The table lists the linear thermal expansion coefficient at 300 K, formation energy and maximum zone-centre phonon frequency without LO shift of 11 crystals that contain selenium, calculated with PBEsol in VASP 6.6.1.

| crystal | structure | linear thermal expansion at 300 K (×10⁻⁶/K) | formation energy (eV/atom) | max. phonon at Γ, no LO shift (cm⁻¹) |
|---|---|---|---|---|
| CuSe2 | Pnnm | 13.34 | -0.12 | 262 |
| NiSe | NiAs type | 14.16 | -0.30 | 233 |
| PdAsSe | P2_13 | 8.24 | -0.39 | 228 |
| Sn3TeSe2 | P-3m1 | 20.99 | -0.39 | 152 |
| Zn2HgTeSe2 | P3m1 | 6.08 | -0.41 | 222 |
| IrSbSe | P2_13 | 6.41 | -0.49 | 237 |
| SnPbSe2 | R-3m | 19.11 | -0.49 | 142 |
| Be2TeSe | I-42d | 6.98 | -0.55 | 572 |
| Cd2SeS | P-4m2 | 4.02 | -0.58 | 251 |
| MgPbTeSe | R3m | 17.87 | -0.71 | 202 |
| MgZnSe2 | Cm | 4.95 | -0.92 | 306 |

The maximum zone-centre phonon frequency without LO shift ranges from 142 cm⁻¹ for SnPbSe2 to 572 cm⁻¹ for Be2TeSe. Crystals with a higher maximum zone-centre phonon frequency without LO shift generally have a smaller linear thermal expansion coefficient at 300 K. CuSe2 departs from this tendency: its maximum zone-centre phonon frequency without LO shift is higher than that of Zn2HgTeSe2 (262 cm⁻¹ against 222 cm⁻¹), yet its linear thermal expansion coefficient at 300 K is larger (13.34 ×10⁻⁶/K against 6.08 ×10⁻⁶/K). NiSe and IrSbSe differ little in maximum zone-centre phonon frequency without LO shift, 233 cm⁻¹ compared with 237 cm⁻¹, but considerably in linear thermal expansion coefficient at 300 K, 14.16 ×10⁻⁶/K compared with 6.41 ×10⁻⁶/K.